Calculations with r2SCAN, carried out in VASP, provide the defect formation energy and gap between filled and empty levels of the 6 point defects in crystals that contain cadmium listed in the table below.

| crystal | crystal structure | defect | defect formation energy (eV) | gap between filled and empty levels (eV) |
|---|---|---|---|---|
| Cd3Hg2S5 | R3m | S-on-Hg antisite (site 1 of 2), cell of 30 atoms | 2.3 | 0.754 |
| Al4CdP4Se | R3m | Al interstitial, cell of 41 atoms | 3.7 | 0.000 |
| ZnCd2SeS2 | I-4m2 | Cd vacancy, cell of 29 atoms | 3.5 | 1.254 |
| Na2SrCdSb2 | Pmc2_1 | Cd-on-Sr antisite, cell of 24 atoms | 2.7 | 0.589 |
| Cd3As2 | P4_2/nmc | Cd vacancy (site 1 of 3), cell of 39 atoms | 1.1 | 0.000 |
| CdTe | wurtzite | Cd vacancy, cell of 35 atoms | 2.9 | 0.000 |

There is no evident relation in this table between the defect formation energy of a crystal and its gap between filled and empty levels.